Maximum zone-centre phonon frequency without LO shift, mean nearest-neighbour distance and Debye temperature of crystals that contain antimony

The table collects PBEsol results from VASP for the maximum zone-centre phonon frequency without LO shift, mean nearest-neighbour distance and Debye temperature of 8 crystals that contain antimony. Some of these crystals exist only on paper, and calculations of this kind do not tell whether the others can be made.

| crystal | max. phonon at Γ, no LO shift (cm⁻¹) | mean nearest-neighbour distance (Å) | elastic Debye temperature (K) |
|---|---|---|---|
| AlGaSbAs (Pmm2) | 342.6 | 2.526 | 301 |
| LiLaCdSb2 (Pmmm) | 355.1 | 2.988 | 228 |
| BaCd2Sb2 (P-3m1) | 139.2 | 2.998 | 167 |
| In4SbAs2P (P3m1) | 298.0 | 2.628 | 225 |
| In4SbP2N (Pmm2) | 478.9 | 2.394 | 257 |
| AgPdSnSb (P3m1) | 193.6 | 2.735 | 208 |
| Na3SbS4 (I-43m) | 369.6 | 2.566 | 176 |
| FeNiSb (half-Heusler) | 237.3 | 2.495 | 242 |

Crystals with a higher Debye temperature tend to have a smaller mean nearest-neighbour distance, although the trend is not strict. Compared with Na3SbS4, LiLaCdSb2 has a higher Debye temperature (228 K against 176 K) but a larger mean nearest-neighbour distance (2.988 Å against 2.566 Å), contrary to the trend.